The table covers 11 films with (100) faces. Its columns give the ionisation energy and mean nearest-neighbour distance. Every value comes from a calculation with PBEsol in GPAW.

```
crystal          crystal structure                    film  ionisation energy (eV)  mean nearest-neighbour distance (Å)
TiO2(100)                 P4_2/mnm                   6.9 Å                   7.805                                1.871
ZrO2(100)                   Pca2_1                  10.5 Å                   7.346                                2.022
Al2O3(100)                    C2/m                   5.8 Å                   7.042                                1.796
LiAlBr4(100)                  Cmmm                   8.4 Å                   6.176                                2.416
Zn5SeS4(100)                  Imm2                   5.7 Å                   5.922                                2.282
Al2AsP(100)                 Pmn2_1                   7.9 Å                   5.586                                2.367
GaInSeS(100)                Pmn2_1                   5.8 Å                   5.417                                2.385
YAgTe2(100)                P-42_1m                  13.8 Å                   5.360                                2.816
In2TeS(100)                 Pmn2_1                   8.4 Å                   5.354                                2.635
Cd3Te2Se(100)                I-4m2                   6.7 Å                   5.290                                2.683
KMg3Tl2Bi3(100)                  –  7 Å, Tl at the surface                   4.470                                3.020
```

Where the ionisation energy is higher, the mean nearest-neighbour distance is mostly smaller. Check LiAlBr4(100) and Al2AsP(100) for yourself. LiAlBr4(100) has the higher ionisation energy (6.176 eV, against 5.586 eV for Al2AsP(100)), yet its mean nearest-neighbour distance (2.416 Å) is larger than that of Al2AsP(100) (2.367 Å).